In this table you will find 12 crystals of space group P3m1. I computed their volume per atom and maximum zone-centre phonon frequency without LO shift with PBEsol, running the unnamed code. I have included the mean atomic mass, but it was not calculated in the same sense as the other columns. It comes from the formula alone.

| crystal | volume per atom (Å³) | mean atomic mass (u) | max. phonon at Γ, no LO shift (cm⁻¹) |
|---|---|---|---|
| TiGa2Ag | 16.6 | 74 | 244.67 |
| TiNb2WC4 | 12.3 | 58 | 701.21 |
| Al6AsPN4 | 13.5 | 27 | 763.94 |
| Cd5HgSe6 | 28.3 | 103 | 196.07 |
| Si3Ge9Sn4 | 25.0 | 76 | 373.67 |
| AgRhRu2 | 14.2 | 103 | 261.57 |
| NbWSi2C4 | 11.7 | 48 | 807.37 |
| Ti3AlN4 | 11.5 | 28 | 684.48 |
| VMo2SiC4 | 11.6 | 40 | 816.95 |
| TaInN2 | 17.8 | 81 | 741.93 |
| ZnCd2S3 | 22.8 | 64 | 324.80 |
| B4PN3 | 7.1 | 15 | 1120.29 |

If we sort the table by maximum zone-centre phonon frequency without LO shift, Cd5HgSe6 comes at one end with 196.07 cm⁻¹ and B4PN3 at the other with 1120.29 cm⁻¹. On the whole, crystals with a higher mean atomic mass have a lower maximum zone-centre phonon frequency without LO shift, though the rule is not strict. Not every pair fits. For TaInN2 and ZnCd2S3 the mean atomic mass is 81 u and 64 u, the maximum zone-centre phonon frequency without LO shift 741.93 cm⁻¹ and 324.80 cm⁻¹, so TaInN2 has the higher maximum zone-centre phonon frequency without LO shift in spite of its higher mean atomic mass.